The table lists the density and volume per atom of 11 crystals of space group P6/mmm that contain sulfur, which we calculate with PBE in VASP 6.6.1. We add the mean atomic mass from the formula. It is not a result of the calculations.

```
crystal  density (g/cm³)  mean atomic mass (u)  volume per atom (Å³)
Tl2Te2S            5.353                139.20                 43.18
Hf5S3              8.076                123.58                 25.41
Sn3TeS2            5.279                 91.31                 28.72
WS2                8.466                 82.65                 16.21
ZnCd2S             6.307                 80.56                 21.21
Y2S                4.794                 69.96                 24.23
BaSr2S3            2.141                 68.12                 52.83
Be3Pd2S            5.767                 45.32                 13.05
Sc2SiS             2.514                 37.51                 24.78
NaS5               2.458                 30.55                 20.64
Be2S               2.359                 16.69                 11.75
```

Crystals with a higher mean atomic mass mostly have a higher density as well. Tl2Te2S and WS2 go against this tendency: Tl2Te2S has the higher mean atomic mass (139.20 u against 82.65 u), yet its density is lower, 5.353 g/cm³ against 8.466 g/cm³. Although the atoms of Tl2Te2S are heavier, it is the less dense of the two because they take up more room, with a volume per atom of 43.18 Å³ against 16.21 Å³ for WS2. Likewise, Sn3TeS2 shows the higher mean atomic mass (91.31 u, compared with 80.56 u for ZnCd2S), while its density is lower: 5.279 g/cm³ against 6.307 g/cm³ for ZnCd2S. The larger volume per atom of Sn3TeS2, 28.72 Å³ compared with 21.21 Å³, explains why it is less dense than ZnCd2S even though its atoms are heavier. Of all entries, WS2 shows the highest density (8.466 g/cm³) and BaSr2S3 the lowest density (2.141 g/cm³).